### A table of distance to the site's neighbours and change in volume per atom for point defects in crystals that contain niobium

Using the chgnet package with CHGNet 0.3.0, the distance to the site's neighbours and change in volume per atom were calculated for 10 point defects in crystals that contain niobium. The table below shows what came out.

<table>
<tr><th>crystal</th><th>crystal structure</th><th>defect</th><th>mean distance to neighbours (Å)</th><th>change in volume (%)</th></tr>
<tr><td>NbSi2C3</td><td>I-4m2</td><td>V-doped, cell of 30 atoms</td><td>1.982</td><td>-1.59</td></tr>
<tr><td>Nb2AlC</td><td>P6_3/mmc</td><td>25% Ga</td><td>2.994</td><td>-0.13</td></tr>
<tr><td>Na2TaNbO6</td><td>R3</td><td>Hf-doped, cell of 40 atoms</td><td>2.098</td><td>1.43</td></tr>
<tr><td>Nb4P3C</td><td>P3m1</td><td>5.56% S</td><td>2.658</td><td>0.02</td></tr>
<tr><td>Nb4CN3</td><td>Cmmm</td><td>16.7% B</td><td>2.297</td><td>1.04</td></tr>
<tr><td>TiNbSi4</td><td>C2/m</td><td>16.7% W</td><td>2.654</td><td>-0.84</td></tr>
<tr><td>Ti3NbN4</td><td>R-3m</td><td>Hf-doped, cell of 32 atoms</td><td>2.210</td><td>0.49</td></tr>
<tr><td>Ti2Ta2NbC5</td><td>R3m</td><td>5% P</td><td>2.441</td><td>2.15</td></tr>
<tr><td>TiNbPd2Si2</td><td>Pmn2_1</td><td>12.5% As</td><td>2.638</td><td>0.85</td></tr>
<tr><td>TaNbAsP</td><td>Imm2</td><td>Zr-doped, cell of 36 atoms</td><td>2.662</td><td>0.89</td></tr>
</table>

The change in volume per atom and the distance to the site's neighbours show no clear connection in these results.